# Crystals of space group P-1: mean nearest-neighbour distance, density and effective hole mass

The table below lists the mean nearest-neighbour distance, density and effective hole mass of 17 crystals of space group P-1, calculated with PBE in VASP.

| crystal | mean nearest-neighbour distance (Å) | density (g/cm³) | hole mass (mₑ) |
|---|---|---|---|
| TaBi3O7 | 2.0879 | 9.048 | 0.98 |
| Pb4AsTe2Br | 3.0728 | 7.616 | 0.15 |
| HfSiGeSnO8 | 1.8814 | 6.778 | 1.61 |
| HfSiGe2O8 | 1.8652 | 6.625 | 1.57 |
| HfSi2SnO8 | 1.8355 | 6.550 | 1.77 |
| Na2CuW2O8 | 1.9139 | 6.048 | 1.51 |
| Y2TaNbO8 | 2.0235 | 6.006 | 3.94 |
| Si2GeSnO8 | 1.8207 | 5.471 | 1.41 |
| Ag2CO3 | 1.6135 | 5.186 | 1.78 |
| ZnAl3GaCdO8 | 1.8922 | 5.101 | 1.31 |
| Sc8GaInN10 | 2.2241 | 4.924 | 0.48 |
| BiSbP2O10 | 1.6749 | 4.798 | 2.64 |
| Sc2Al3GaN6 | 2.0716 | 4.576 | 0.37 |
| LiMnO2 | 1.9574 | 4.117 | 2.12 |
| RbSb2S4 | 2.5389 | 3.631 | 1.21 |
| Ca8SbAsP2I4 | 3.0109 | 3.550 | 0.62 |
| Al2SiO5 | 1.7328 | 3.547 | 2.55 |

As a rule, the larger the effective hole mass, the smaller the mean nearest-neighbour distance, though not without exceptions. Si2GeSnO8 and Y2TaNbO8 break the rule: Y2TaNbO8 has a larger effective hole mass (3.94 mₑ against 1.41 mₑ) and still a larger mean nearest-neighbour distance (2.0235 Å against 1.8207 Å). Averaged over the 12 crystals that contain oxygen, the effective hole mass is 1.93 mₑ. The remaining crystals average 0.57 mₑ.